### Computed change in volume per atom and distance to the site's neighbours for a set of point defects in crystals that contain indium

We calculated the change in volume per atom and distance to the site's neighbours of 12 point defects in crystals that contain indium at the PET-OMat-S level with UPET. The values are listed in the table below.

| crystal | crystal structure | defect | change in volume (%) | mean distance to neighbours (Å) |
|---|---|---|---|---|
| GaInN2 | P3m1 | 6.25% C, +2.4% biaxial strain in the (0001) plane | 0.24 | 2.01 |
| ScIn3N4 | Pm | Pb-doped, cell of 32 atoms | 1.77 | 2.25 |
| InCuSe2 | I-42d | Re-doped, cell of 32 atoms | -1.53 | 2.42 |
| AlIn2PN2 | P3m1 | As-doped, cell of 36 atoms | 0.72 | 2.44 |
| AlGaIn3N5 | R3m | Pb-doped, cell of 40 atoms | 2.61 | 2.25 |
| CaIn2Si2 | P4mm | 12.5% Mg | -1.18 | 3.02 |
| GaInAsP | R3m | 25% Cd | 2.45 | 2.60 |
| Y3Sc3InN7 | R3m | Pb-doped, cell of 42 atoms | 1.60 | 2.47 |
| AlGa3InAs5 | R3m | Sn-doped, cell of 30 atoms | 2.12 | 2.67 |
| GaIn4P5 | R3m | Zn-doped, cell of 30 atoms | -1.77 | 2.40 |
| GaIn4Sb3As2 | R3m | Sn-doped, cell of 30 atoms | 0.61 | 2.78 |
| Ga5InN6 | P3m1 | Pb-doped, cell of 36 atoms | 3.29 | 2.26 |

The values of change in volume per atom span the interval between -1.77 %, for Zn-doped GaIn4P5, and 3.29 %, for Pb-doped Ga5InN6. We find no consistent trend linking the change in volume per atom to the distance to the site's neighbours among the entries listed. Averaged over the 6 crystals that contain nitrogen, the change in volume per atom is 1.71 %. For the other crystals the average is 0.12 %. As-doped AlIn2PN2 (2.44 Å) and Zn-doped GaIn4P5 (2.40 Å) differ little in distance to the site's neighbours. Their changes in volume per atom, 0.72 % and -1.77 %, are however clearly distinct.